## The band gaps of crystals that contain sulfur

In this example, VASP 6.6.1 and OFR2 were used to calculate the band gaps for 9 crystals that contain sulfur, and the results are collected in the table below. These calculations start from structures that had already been relaxed with HSE06+D3. Unlike the other columns, the mean atomic mass comes from the formula alone, not from the calculations.

| crystal | structure | mean atomic mass (u) | band gap (eV) |
|---|---|---|---|
| H4CSN2 | Pnma | 9.51 | 3.48 |
| SbS2 | C2/m | 61.96 | 1.21 |
| BiS2 | C2/m | 91.03 | 1.19 |
| BiSbS4 | Cm | 76.50 | 1.14 |
| InS | R-3m | 73.44 | 0.99 |
| In2Sb2SeS | Pm | 97.37 | 0.97 |
| In4Sb4Se3S | Cm | 101.27 | 0.95 |
| In4Sb4SeS3 | Cm | 93.46 | 0.95 |
| InSbS | Pm | 89.55 | 0.93 |

Looking down the column, H4CSN2 has the largest band gap in the table (3.48 eV), while InSbS has the smallest (0.93 eV). Next, compare mean atomic mass and band gap. In this table, a higher mean atomic mass usually goes along with a smaller band gap. Exceptions do occur, such as In2Sb2SeS compared with InSbS. With 97.37 u against 89.55 u, In2Sb2SeS has the higher mean atomic mass, but its band gap (0.97 eV) is larger than that of InSbS (0.93 eV). Another counterexample comes from BiS2 and InS. If you look at the mean atomic mass, BiS2 has the higher value (91.03 u against 73.44 u). Now look at the band gap. Here BiS2 has 1.19 eV and InS has 0.99 eV, so the band gap of BiS2 is larger than that of InS. If we average separately, the 6 crystals that contain antimony reach a mean band gap of 1.02 eV, and the rest reach 1.89 eV.